**Minimum direct gaps of crystals of three elements**

Here we turn to 9 crystals of three elements. Their minimum direct gaps, as calculated with HSE06+D3(BJ) in the unnamed code, are listed in the table that follows. All crystal structures had first been relaxed with PBE, and the calculations were then carried out on those structures. We should add that the mean atomic mass does not come from the calculations, since it is fixed by the chemical formula alone.

```
crystal    structure  mean atomic mass (u)  minimum direct gap (eV)
BaHfS3      P6_3/mmc                    82                      0.9
Rb2SnO2   P2_12_12_1                    64                      3.0
CdZnS2           R3m                    60                      2.4
Hf2Si3C5        P3m1                    50                      1.8
Na4LiBr5      I4/mmm                    50                      5.3
NaNbO3           R-3                    33                      5.6
AlCuO2      P6_3/mmc                    31                      4.0
Si4GeC5         P3m1                    25                      3.8
Na4LiF5       I4/mmm                    19                      8.2
```

Of the crystals in the table, Na4LiF5 has the largest minimum direct gap, 8.2 eV, and BaHfS3 the smallest, 0.9 eV. In most cases, a crystal with a higher mean atomic mass has a smaller minimum direct gap, though this should be read as a tendency rather than a strict rule.

The tendency does not hold for Rb2SnO2 and Hf2Si3C5. With a higher mean atomic mass (64 u against 50 u), Rb2SnO2 still has a larger minimum direct gap (3.0 eV against 1.8 eV). Among the crystals, 3 contain sodium. Their minimum direct gap averages 6.4 eV, and that of the others averages 2.6 eV.